The values in this table come from WC calculations in SIESTA and cover the lattice parameter b and density of 9 crystals of space group Pm that contain nitrogen.

| crystal | b (Å) | density (g/cm³) |
|---|---|---|
| HfTiCN | 3.1402 | 9.593 |
| Si3Pb3N8 | 3.1669 | 7.006 |
| HfTi5C3N3 | 3.0566 | 6.790 |
| ZnIn6SiN8 | 3.4074 | 6.317 |
| ZnGa6SiN8 | 3.1528 | 5.757 |
| Al2In2As3N | 3.8632 | 5.035 |
| Y6ZnSiN8 | 3.6985 | 4.912 |
| Si3Ge3N8 | 3.0092 | 4.244 |
| ZnAl6SiN8 | 3.0970 | 3.629 |

Across these crystals, knowing the lattice parameter b tells little about the density. The lattice parameter b hardly separates HfTiCN (3.1402 Å) from Si3Pb3N8 (3.1669 Å), while the density does: 9.593 g/cm³ against 7.006 g/cm³.